**Calculated distance to the site's neighbours and maximum gap near the Fermi level of selenium-doped crystals that contain bromine**

Listed below are 6 selenium-doped crystals that contain bromine with their distance to the site's neighbours and maximum gap near the Fermi level. All values were calculated with PBE in VASP 6.6.1.

```
crystal     crystal structure                      defect  mean distance to neighbours (Å)  max. gap near the Fermi level (eV)
K2PdBr4                P4/mmm  Se-doped, cell of 28 atoms                             2.37                                0.48
Cs2InAgBr6             I4/mmm  Se-doped, cell of 30 atoms                             2.52                                0.35
Rb3BrCl2                P-6m2  Se-doped, cell of 24 atoms                             3.50                                3.02
Mg2PBr                    R3m  Se-doped, cell of 28 atoms                             2.61                                0.58
In2IBr                   Amm2  Se-doped, cell of 24 atoms                             2.79                                0.93
K4Br3Cl                 Pm-3m  Se-doped, cell of 32 atoms                             3.36                                3.20
```

Of all crystals listed, Se-doped Rb3BrCl2 has the largest distance to the site's neighbours, at 3.50 Å, and Se-doped K2PdBr4 the smallest, at 2.37 Å. Where the maximum gap near the Fermi level is larger, the distance to the site's neighbours is mostly larger too. Against this tendency, Se-doped K2PdBr4 has a larger maximum gap near the Fermi level than Se-doped Cs2InAgBr6 (0.48 eV against 0.35 eV) and still a smaller distance to the site's neighbours (2.37 Å against 2.52 Å).